## Surface energy and mean nearest-neighbour distance of films that contain aluminium

For 18 films that contain aluminium, surface energy and mean nearest-neighbour distance as calculated with SevenNet-0 using SevenNet.

| crystal | crystal structure | film | surface energy (J/m²) | mean nearest-neighbour distance (Å) |
|---|---|---|---|---|
| ScAlN2(11-20) | P3m1 | 8.3 Å | 1.2 | 1.910 |
| TaAlO4(010) | Pbcn | 11.3 Å | 1.1 | 1.851 |
| Al2InBSb4(11-20) | R3m | 6.3 Å | 0.2 | 2.480 |
| NbAlO4(010) | Pbcn | 11.3 Å | 1.0 | 1.850 |
| Zr3AlIn2(110) | P4/mmm | 6.5 Å | 1.4 | 2.973 |
| LaAlO3(11-20) | R-3c | 10.7 Å | 1.2 | 1.982 |
| AlInS3(10-10) | R-3 | 3.7 Å | 0.1 | 2.339 |
| AlIn2Sb2As(11-20) | P3m1 | 11.1 Å | 0.4 | 2.650 |
| AlP(11-20) | wurtzite | 9.7 Å | 0.8 | 2.350 |
| Ga3AlAs4(11-20) | P3m1 | 10.0 Å | 0.5 | 2.467 |
| Al2GaNi2(11-20) | P3m1 | 4.0 Å | 1.2 | 2.419 |
| Al2CoPt(110) | P4/mmm | 8.5 Å | 1.4 | 2.486 |
| AlPd2(010) | Pnma | 4.1 Å | 1.5 | 2.496 |
| TiAl2CoNi2(11-20) | P3m1 | 6.2 Å | 1.5 | 2.438 |
| Al6Co2NiRu3(10-10) | P-3m1 | 10.7 Å | 2.4 | 2.452 |
| Al3Ga3Sb2As4(010) | Cm | 12.5 Å | 0.6 | 2.493 |
| AlWN2(11-20) | P3m1 | 9.0 Å | 1.0 | 1.914 |
| Al2GaIn2P5(11-20) | R3m | 6.0 Å | 0.6 | 2.389 |

Of all entries, Zr3AlIn2(110) has the largest mean nearest-neighbour distance and NbAlO4(010) the smallest mean nearest-neighbour distance, with 2.973 Å and 1.850 Å. Mean nearest-neighbour distance and surface energy show no clear relation in this table. Similar mean nearest-neighbour distance, different surface energy: Ga3AlAs4(11-20) has 2.467 Å and 0.5 J/m², Al6Co2NiRu3(10-10) has 2.452 Å and 2.4 J/m².